# Computed shear modulus, elastic constant C12 and static permittivity of crystals that contain yttrium

Each row holds one of 8 crystals that contain yttrium. The columns give shear modulus, elastic constant C12 and static permittivity. The values come from calculations with PBEsol in VASP.

```
crystal	structure	shear modulus (GPa)	C12 (GPa)	static relative permittivity
YAuO2	P6_3/mmc	27.78	67.86	11.9
LaYO3	P3m1	40.04	144.83	21.9
YGaN2	R-3m	45.55	145.98	50.8
YCuO2	P6_3/mmc	34.96	68.43	10.9
Y2SeO2	P-3m1	66.51	85.60	14.0
YAgSe2	P3m1	15.44	48.37	15.7
YAgO2	P6_3/mmc	30.87	63.31	10.6
Y2AlGaO6	P-6m2	79.93	122.20	18.6
```

A higher elastic constant C12 mostly goes with a higher static permittivity. This is a tendency, not a strict rule. One exception is YCuO2. Its elastic constant C12 of 68.43 GPa exceeds the 48.37 GPa of YAgSe2. Its static permittivity, 10.9, is nevertheless lower than the 15.7 of YAgSe2.